Calculations with GPAW at the PBEsol level yielded the maximum atomic spin moment and degree of spin polarisation near the Fermi level reported below for 9 crystals of space group Fm-3m that contain oxygen. The geometries were taken from earlier relaxations performed with PBE. The mean atomic mass is not a calculated result but follows directly from the chemical formula.

\begin{tabular}{lrrr}
\hline
crystal & mean atomic mass (u) & max. spin moment of an atom (μB) & degree of spin polarisation (\%) \\
\hline
La2TiCoO6 & 48.06 & 2.461 & 74.83 \\
Sr2RuSnO6 & 49.10 & 1.383 & 90.16 \\
Cd2CoTeO6 & 50.73 & 2.591 & 90.54 \\
Sr2ZnReO6 & 52.28 & 0.654 & 79.15 \\
Ba2RuSnO6 & 59.04 & 1.472 & 86.44 \\
Ba2CaOsO6 & 60.10 & 1.002 & 63.99 \\
Ba2TaRuO6 & 65.27 & 0.604 & 61.57 \\
CoPb2TeO6 & 69.69 & 2.515 & 98.34 \\
Ba2LaIrO6 & 70.18 & 1.122 & 69.35 \\
\hline
\end{tabular}

The maximum atomic spin moment is largest for Cd2CoTeO6 (2.591 μB) and smallest for Ba2TaRuO6 (0.604 μB). The maximum atomic spin moment and the degree of spin polarisation near the Fermi level tend to increase together, so that crystals whose maximum atomic spin moment is larger mostly show a higher degree of spin polarisation near the Fermi level. Not all pairs follow the trend. For La2TiCoO6, the maximum atomic spin moment is larger than for Sr2RuSnO6 (2.461 μB against 1.383 μB), while the degree of spin polarisation near the Fermi level of La2TiCoO6 (74.83 %) is lower than that of Sr2RuSnO6 (90.16 %). For the 3 crystals that contain cobalt, the mean maximum atomic spin moment amounts to 2.522 μB, whereas the other crystals have a mean of 1.040 μB.